Here we consider 10 crystals that contain tellurium and report their minimum direct gap and mean nearest-neighbour distance, which were calculated at the revTPSS level with VASP. Unlike the other columns, the mean atomic mass is fixed by the formula and needs no calculation.

```
crystal      structure  minimum direct gap (eV)  mean nearest-neighbour distance (Å)  mean atomic mass (u)
PbTe         rock salt                      0.8                               3.2446                 167.4
Pb3Te2Se        I4/mmm                      0.5                               3.1363                 159.3
Pb3TeSe2          Immm                      0.4                               3.0802                 151.2
GeTe               R3m                      0.7                               2.8405                 100.1
ZnTe       zinc blende                      1.5                               2.6300                  96.5
Y2TeS2          I4_1md                      1.7                               2.6857                  73.9
SrCaTeS            R3m                      2.3                               3.0277                  71.8
Mg2TeS          P4/mmm                      1.5                               2.7983                  52.1
WTeO6             P4mm                      1.4                               1.8706                  50.9
Li2HfTeO6           R3                      3.8                               1.9575                  41.6
```

In most cases, a crystal with a higher mean atomic mass than another has a smaller minimum direct gap. Among the departures from this tendency is Y2TeS2. Its mean atomic mass of 73.9 u exceeds the 50.9 u of WTeO6, whereas its minimum direct gap (1.7 eV) is larger than the 1.4 eV found for WTeO6. The minimum direct gap ranges from 0.4 eV for Pb3TeSe2 to 3.8 eV for Li2HfTeO6. For the 3 entries that contain lead, the mean minimum direct gap comes to 0.6 eV. The other entries average 1.8 eV.